I calculated the work function and density of states near the Fermi level of 10 films with (100) faces with r2SCAN. The program used was VASP 6.6.1. The results are collected in the table. These calculations start from structures that had already been relaxed with PBEsol.

\begin{tabular}{lrrrr}
\hline
crystal & crystal structure & film & work function (eV) & DOS within 0.2 eV of the Fermi level (states/eV per atom) \\
\hline
TiVSi2(100) & Immm & 5.1 Å & 4.10 & 0.69 \\
TiVSi2Ge2(100) & C2 & 6.3 Å & 4.31 & 0.63 \\
ZrVP(100) & Pnma & 13.1 Å & 4.59 & 0.58 \\
W3Mo2Si10(100) & C2/m & 8.3 Å & 4.51 & 0.40 \\
NbCrN(100) & P4/nmm & 6.0 Å & 3.88 & 0.74 \\
Al2NiPt(100) & Pmn2\_1 & 8.2 Å & 4.77 & 0.40 \\
LuOs2Si2(100) & I4/mmm & 4.1 Å & 4.65 & 0.91 \\
Al3Cu4(100) & C2/m & 12.7 Å & 4.44 & 0.27 \\
Cu2GeTe3(100) & Imm2 & 6.4 Å & 5.21 & 0.74 \\
Ti4CN(100) & I-4m2 & 6.2 Å & 3.50 & 0.62 \\
\hline
\end{tabular}

Knowing the density of states near the Fermi level of a crystal in this table does not help much to guess its work function.